Table of mean nearest-neighbour distance and density of states near the Fermi level for crystals that contain tantalum

The table lists the mean nearest-neighbour distance and density of states near the Fermi level of 7 crystals that contain tantalum, calculated with PBE in VASP.

| crystal | structure | mean nearest-neighbour distance (Å) | DOS within 0.2 eV of the Fermi level (states/eV per atom) |
|---|---|---|---|
| Ta2VCN2 | Amm2 | 2.02 | 0.212 |
| TaGaGeC | R3m | 2.16 | 0.387 |
| Ta2VC3 | Immm | 2.18 | 0.444 |
| ZrHfTaN3 | P3m1 | 2.24 | 0.368 |
| TaSi3Ge4 | Amm2 | 2.45 | 0.343 |
| HfTa2VSi4 | Pmm2 | 2.63 | 0.473 |
| MgTa | CsCl type | 2.89 | 0.996 |

The density of states near the Fermi level and the mean nearest-neighbour distance broadly increase together across the table. The trend does not hold for TaGaGeC against TaSi3Ge4. Although TaGaGeC has a higher density of states near the Fermi level, 0.387 states/eV per atom compared with 0.343 states/eV per atom, its mean nearest-neighbour distance of 2.16 Å is smaller than the 2.45 Å of TaSi3Ge4. No crystal in the table exceeds the mean nearest-neighbour distance of MgTa, which is 2.89 Å. None falls below that of Ta2VCN2, which is 2.02 Å.